## Effective hole mass, lattice parameter a and effective electron mass in a set of crystals of space group P3m1 that contain selenium

The table below lists the effective hole mass, lattice parameter a and effective electron mass of 12 crystals of space group P3m1 that contain selenium, as calculated with r2SCAN+rVV10 in VASP.

```json
[
  {"crystal": "GeBi2Sb2Se7", "hole mass (mₑ)": 0.26, "a (Å)": 4.07, "electron mass (mₑ)": 0.160},
  {"crystal": "ScGeBi3Se7", "hole mass (mₑ)": 0.49, "a (Å)": 4.05, "electron mass (mₑ)": 0.198},
  {"crystal": "Ge3Te2Se", "hole mass (mₑ)": 0.21, "a (Å)": 4.09, "electron mass (mₑ)": 0.217},
  {"crystal": "CdPbTeSe", "hole mass (mₑ)": 0.52, "a (Å)": 4.65, "electron mass (mₑ)": 0.350},
  {"crystal": "W3Te4Se2", "hole mass (mₑ)": 0.63, "a (Å)": 3.46, "electron mass (mₑ)": 0.426},
  {"crystal": "ZrSnSe3S", "hole mass (mₑ)": 1.07, "a (Å)": 3.78, "electron mass (mₑ)": 0.434},
  {"crystal": "WMoTe2Se2", "hole mass (mₑ)": 1.05, "a (Å)": 3.42, "electron mass (mₑ)": 0.523},
  {"crystal": "WMoSe3S", "hole mass (mₑ)": 0.86, "a (Å)": 3.27, "electron mass (mₑ)": 0.553},
  {"crystal": "HfSeS", "hole mass (mₑ)": 0.32, "a (Å)": 3.69, "electron mass (mₑ)": 0.568},
  {"crystal": "W2Mo2Se7S", "hole mass (mₑ)": 1.15, "a (Å)": 3.29, "electron mass (mₑ)": 0.673},
  {"crystal": "WMo3Te6Se2", "hole mass (mₑ)": 0.67, "a (Å)": 3.49, "electron mass (mₑ)": 0.779},
  {"crystal": "WMoTe2SeS", "hole mass (mₑ)": 0.98, "a (Å)": 3.39, "electron mass (mₑ)": 0.861}
]
```

At the upper end of the range of lattice parameters a stands CdPbTeSe with 4.65 Å, and at the lower end WMoSe3S with 3.27 Å. A larger lattice parameter a is usually accompanied by a smaller effective electron mass in this table. Not every crystal fits. WMo3Te6Se2 has a larger lattice parameter a than WMoSe3S (3.49 Å against 3.27 Å), but a larger effective electron mass (0.779 mₑ against 0.553 mₑ). WMoTe2Se2 and WMoTe2SeS have nearly the same lattice parameter a, 3.42 Å and 3.39 Å, yet their effective electron masses differ clearly, at 0.523 mₑ and 0.861 mₑ. A mean lattice parameter a of 3.39 Å is found for the 6 entries that contain tungsten, against 4.05 Å for the rest of the table.